Table of minimum direct gaps for crystals of three elements

The following table contains the minimum direct gaps of 9 crystals of three elements. These values were obtained by calculation with HSE06@PBE, run in GPAW 26.7.0. Prior to these calculations, PBEsol had been used to relax the crystal structures. The mean atomic mass given in the table was not a result of the calculations but followed from the chemical formula.

```
crystal,minimum direct gap (eV),mean atomic mass (u)
CdPb4S5 (P-6m2),1.7,110.15
TaNO (C2/m),3.8,70.32
LiZnSb (P6_3mc),1.0,64.69
La2Sn2O7 (Fd-3m),4.4,57.02
ZnSnN2 (R-3m),2.0,53.03
Zr2HfO6 (Immm),5.6,50.77
Li2GeO3 (Cmc2_1),5.6,22.42
MgSiO3 (R3c),7.5,20.08
Al3BN4 (P-43m),4.7,18.47
```

The minimum direct gap ranged from 1.0 eV for LiZnSb to 7.5 eV for MgSiO3. The minimum direct gap and the mean atomic mass generally moved in opposite directions: a larger minimum direct gap mostly went with a lower mean atomic mass. Compared with Al3BN4, Zr2HfO6 had a larger minimum direct gap, 5.6 eV against 4.7 eV, and yet a higher mean atomic mass, 50.77 u against 18.47 u, contrary to the tendency. Averaged over the 5 crystals that contain oxygen, the minimum direct gap was 5.4 eV, and over the remaining ones 2.4 eV.